For 6 carbon vacancies in crystals that contain carbon, the maximum gap near the Fermi level and maximum shift of a host atom were calculated with PBE, using the unnamed plane-wave code. The table collects the results.

```
crystal,crystal structure,defect,max. gap near the Fermi level (eV),max. shift of a host atom (Å)
SiC,zinc blende,"C vacancy, cell of 53 atoms",1.411,0.0
GeC,wurtzite,"C vacancy, cell of 47 atoms",0.972,0.1
C,diamond,"C vacancy, cell of 53 atoms",2.078,0.1
Si4SnC5,I-4m2,"C vacancy (site 3 of 3), cell of 49 atoms",0.626,0.2
ScAl3C3,P6_3/mmc,"C vacancy (3-fold site), cell of 55 atoms",0.438,0.2
FeAgC2O6,R-3,"C vacancy, cell of 29 atoms",0.494,0.5
```

The C vacancy in FeAgC2O6 has the largest maximum shift of a host atom in the table, 0.5 Å, and the C vacancy in SiC has the smallest, at 0.0 Å. As a rule, though not without exceptions, a larger maximum gap near the Fermi level goes with a smaller maximum shift of a host atom in this table. The tendency does not hold for the C vacancy in C and the C vacancy in SiC. The maximum gap near the Fermi level of the C vacancy in C is larger (2.078 eV against 1.411 eV), but its maximum shift of a host atom is larger (0.1 Å against 0.0 Å).